## Table of density of states near the Fermi level, substitution energy and distance to the site's neighbours for point defects in crystals that contain tin

Calculations with PBEsol, carried out in VASP, yielded the density of states near the Fermi level, substitution energy and distance to the site's neighbours of the 9 point defects in crystals that contain tin shown in the table.

```
crystal     crystal structure                             defect  DOS within 0.4 eV of the Fermi level (states/eV per atom)  substitution energy (eV)  mean distance to neighbours (Å)
SiGeSn                  P-3m1          B-doped, cell of 24 atoms                                                        0.1                       1.2                             2.18
Si5GeSn2                  R3m         Al-doped, cell of 32 atoms                                                        0.1                       0.3                             2.46
TaSn3Se8                    –  Nb-doped, sheet, cell of 24 atoms                                                        0.3                      -1.5                             2.61
ZnAu2SnTe4              I-42m         Al-doped, cell of 32 atoms                                                        0.3                      -0.7                             2.66
Li2ZnPd4Sn               R-3m         In-doped, cell of 32 atoms                                                        0.4                      -0.2                             2.71
CuAuSn2                    R3         Ga-doped, cell of 24 atoms                                                        0.4                       0.5                             2.77
Nb3Sn                   Pm-3n         Al-doped, cell of 32 atoms                                                        1.2                       0.2                             2.87
Ag3Sn                    Pmmn         Pd-doped, cell of 32 atoms                                                        0.3                      -0.7                             2.92
Zr3Sn                   Pm-3n          W-doped, cell of 32 atoms                                                        1.3                       1.3                             3.17
```

The highest substitution energy in the table is found for W-doped Zr3Sn (1.3 eV), the lowest for Nb-doped TaSn3Se8 (-1.5 eV). No consistent connection is found here between density of states near the Fermi level and substitution energy.